The table below gives the maximum gap near the Fermi level, change in volume per atom, substitution energy and distance to the site's neighbours of 13 lead-doped crystals that contain oxygen, calculated with PBE in the unnamed code.

| crystal | crystal structure | defect | max. gap near the Fermi level (eV) | change in volume (%) | substitution energy (eV) | mean distance to neighbours (Å) |
|---|---|---|---|---|---|---|
| Ba2NaCu2AgO4 | P-1 | Pb-doped, cell of 30 atoms | 0.504 | 5.43 | 1.134 | 2.3710 |
| GaCuSiO4 | Cc | Pb-doped, cell of 42 atoms | 0.769 | 3.77 | −0.044 | 2.3922 |
| InCuO2 | R-3m | Pb-doped, cell of 28 atoms | 1.122 | 3.27 | 1.776 | 2.4109 |
| AlGa3O6 | Cm | Pb-doped, cell of 30 atoms | 1.139 | 5.09 | 4.139 | 2.1712 |
| NaLiAg2O2 | C2/c | Pb-doped, cell of 24 atoms | 1.211 | 5.79 | 2.616 | 2.4998 |
| ScInO3 | R3c | Pb-doped, cell of 40 atoms | 1.374 | 1.35 | 2.179 | 2.3744 |
| AlGaO3 | R3c | Pb-doped, cell of 40 atoms | 1.809 | 5.26 | 7.907 | 2.2651 |
| BaSrTi2O6 | P4mm | Pb-doped, cell of 40 atoms | 1.831 | 0.98 | 4.247 | 2.8474 |
| ScAlMgO4 | R3m | Pb-doped, cell of 28 atoms | 2.162 | 6.50 | 7.355 | 2.2008 |
| Sc3GaO6 | R-3 | Pb-doped, cell of 40 atoms | 2.250 | 4.11 | 7.674 | 2.3209 |
| ScB3O6 | C2 | Pb-doped, cell of 40 atoms | 3.100 | 4.00 | 7.062 | 2.3760 |
| SrHfO3 | I4/mcm | Pb-doped, cell of 40 atoms | 4.047 | 0.24 | 4.121 | 2.8117 |
| ScPO4 | I-4 | Pb-doped, cell of 24 atoms | 4.071 | −6.28 | 7.560 | 2.2662 |

If we sort the table by maximum gap near the Fermi level, Pb-doped ScPO4 comes out on top with 4.071 eV and Pb-doped Ba2NaCu2AgO4 at the bottom with 0.504 eV. You will see that substitution energy and maximum gap near the Fermi level tend to rise together: where the substitution energy is higher, the maximum gap near the Fermi level is mostly larger as well. The tendency does not hold everywhere. Take Pb-doped AlGaO3 and Pb-doped SrHfO3: Pb-doped AlGaO3 has the higher substitution energy, 7.907 eV against 4.121 eV, but its maximum gap near the Fermi level of 1.809 eV is smaller than the 4.047 eV of Pb-doped SrHfO3. A similar substitution energy does not mean a similar maximum gap near the Fermi level. For Pb-doped AlGa3O6 the values are 4.139 eV and 1.139 eV, for Pb-doped SrHfO3 they are 4.121 eV and 4.047 eV.

The defect energies assume neutral defects and atoms exchanged with the pure elements.